# Calculated mean nearest-neighbour distance and density of crystals that contain gallium

Calculations with GFN1-xTB in tblite give the mean nearest-neighbour distance and density for the 9 crystals that contain gallium in the table below. The mean atomic mass is not a result of the calculations. It follows directly from the formula of each crystal.

```
crystal       structure  mean nearest-neighbour distance (Å)  density (g/cm³)  mean atomic mass (u)
Ga3InSbN3          P3m1                                 2.13            6.497                    61
GaIn5As5P          P3m1                                 2.58            5.409                    87
AlGa7As8           P3m1                                 2.48            4.873                    70
Ga2In2AsP3           Pm                                 2.45            4.603                    67
Al2Ga2SbAs2P       Fmm2                                 2.42            4.391                    62
AlGaIn2P4           R3m                                 2.44            3.913                    56
AlGaAsP              C2                                 2.41            3.786                    51
Al3GaAs2P2         Fmm2                                 2.40            3.449                    45
GaAlP2            F-43m                                 2.41            3.004                    40
```

The mean nearest-neighbour distance ranges from 2.13 Å for Ga3InSbN3 up to 2.58 Å for GaIn5As5P. Crystals with a larger mean nearest-neighbour distance mostly have a higher mean atomic mass as well. One exception: GaAlP2 has a larger mean nearest-neighbour distance than Ga3InSbN3 (2.41 Å against 2.13 Å), while its mean atomic mass is lower (40 u against 61 u). These calculations say nothing about whether each crystal can be made. Several are known only on paper.